Calculations with PBE in Quantum ESPRESSO 7.5 give the minimum direct gap, density and volume per atom listed below for 7 crystals that contain oxygen.

```json
[
  {"crystal": "Sr4Nb2O9 (P-3m1)", "minimum direct gap (eV)": 3.063, "density (g/cm³)": 4.8, "volume per atom (Å³)": 15.7},
  {"crystal": "ScTaPb2O6 (Fm-3m)", "minimum direct gap (eV)": 2.620, "density (g/cm³)": 8.9, "volume per atom (Å³)": 13.8},
  {"crystal": "SiO2 (C2/c)", "minimum direct gap (eV)": 5.619, "density (g/cm³)": 2.1, "volume per atom (Å³)": 15.5},
  {"crystal": "BaCaTi2O6 (Fm-3m)", "minimum direct gap (eV)": 1.817, "density (g/cm³)": 4.9, "volume per atom (Å³)": 12.4},
  {"crystal": "Zr3GeO8 (I-42m)", "minimum direct gap (eV)": 4.173, "density (g/cm³)": 5.9, "volume per atom (Å³)": 11.2},
  {"crystal": "Na2ScInO4 (P-3m1)", "minimum direct gap (eV)": 1.254, "density (g/cm³)": 3.7, "volume per atom (Å³)": 15.1},
  {"crystal": "TaAlO4 (Pc)", "minimum direct gap (eV)": 3.344, "density (g/cm³)": 7.5, "volume per atom (Å³)": 10.0}
]
```

The volume per atom ranges from 10.0 Å³ for TaAlO4 to 15.7 Å³ for Sr4Nb2O9. Crystals with a larger volume per atom tend to have a lower density. An exception is found in ScTaPb2O6 and Zr3GeO8: although the volume per atom of ScTaPb2O6 is larger (13.8 Å³ against 11.2 Å³), its density is higher than that of Zr3GeO8 (8.9 g/cm³ against 5.9 g/cm³). Although ScTaPb2O6 has the larger volume per atom, it is the denser of the two. The reason is that its atoms are heavier on average, 73.63 u against 39.52 u for Zr3GeO8, and density is the mean atomic mass divided by the volume per atom.

Calculations of this sort leave open whether all these crystals can be made. Some of them have so far existed only on paper.